A table of films with (10-10) faces with mean nearest-neighbour distance and work function

We ran rev-vdW-DF2 in CP2K on 8 films with (10-10) faces. What came out is the mean nearest-neighbour distance and work function you see in the table.

| crystal | crystal structure | film | mean nearest-neighbour distance (Å) | work function (eV) |
|---|---|---|---|---|
| KSnAs(10-10) | P6_3mc | 10.7 Å | 2.9213 | 3.21 |
| PdTe(10-10) | NiAs type | 14.4 Å | 2.8054 | 4.95 |
| NbW2(10-10) | CdI2 type | 15.6 Å | 2.6864 | 4.43 |
| ZrN(10-10) | – | 8 Å, Zr at the surface | 2.2456 | 3.51 |
| Zr2HfN3(10-10) | – | 8 Å, Hf at the surface | 2.2317 | 3.72 |
| Zr2NbN3(10-10) | – | 8 Å, Nb at the surface | 2.2159 | 3.69 |
| Zr2TaN3(10-10) | – | 8 Å, Ta at the surface | 2.2024 | 4.03 |
| WN(10-10) | wurtzite | 7.6 Å | 1.9729 | 4.62 |

For the mean nearest-neighbour distance, the two ends are KSnAs(10-10) at 2.9213 Å and WN(10-10) at 1.9729 Å. In this set of crystals, the mean nearest-neighbour distance and the work function don't show a clear connection.